**Calculated substitution energy and density of states near the Fermi level of point defects in crystals that contain calcium**

This table holds calculated values for 14 point defects in crystals that contain calcium. It gives their substitution energy and density of states near the Fermi level. r2SCAN in VASP 6.6.1 was used.

| crystal | crystal structure | defect | substitution energy (eV) | DOS within 0.4 eV of the Fermi level (states/eV per atom) |
|---|---|---|---|---|
| CaRuO3 | P6_322 | Y-doped, cell of 30 atoms | −2.10 | 0.568 |
| CaIrO3 | Cmcm | F-doped, cell of 30 atoms | −0.80 | 0.296 |
| CaCdBiF | P4/nmm | Te-doped, cell of 32 atoms | −0.27 | 0.108 |
| CaAl2 | cubic Laves | Ge-doped, cell of 24 atoms | −0.24 | 0.442 |
| CaSi2 | R-3m | Y-doped, cell of 36 atoms | −0.19 | 0.274 |
| CaNbPd6 | P4/mmm | Mg-doped, cell of 32 atoms | 0.11 | 0.423 |
| CaPd2Si2 | I4/mmm | Ge-doped, cell of 25 atoms | 0.18 | 0.486 |
| CaMg3 | Fm-3m | Zn-doped, cell of 32 atoms | 0.26 | 0.466 |
| CaCdAu2 | Heusler | Li-doped, cell of 32 atoms | 0.35 | 0.366 |
| CaPt2 | cubic Laves | In-doped, cell of 24 atoms | 0.46 | 0.508 |
| CaPtSi3 | I4mm | Sc-doped, cell of 25 atoms | 0.48 | 0.273 |
| CaCuO2 | P4/mmm | Bi-doped, cell of 32 atoms | 1.10 | 0.160 |
| CaCuP | P6_3/mmc | Si-doped, cell of 24 atoms | 1.63 | 0.133 |
| SrCaRu2O6 | Amm2 | P-doped, cell of 30 atoms | 5.11 | 0.629 |

The substitution energy ranges from −2.10 eV for Y-doped CaRuO3 to 5.11 eV for P-doped SrCaRu2O6. No clear tendency connects the density of states near the Fermi level with the substitution energy in these crystals. Defect energies here are for neutral defects. Atoms come from or go to the pure elements.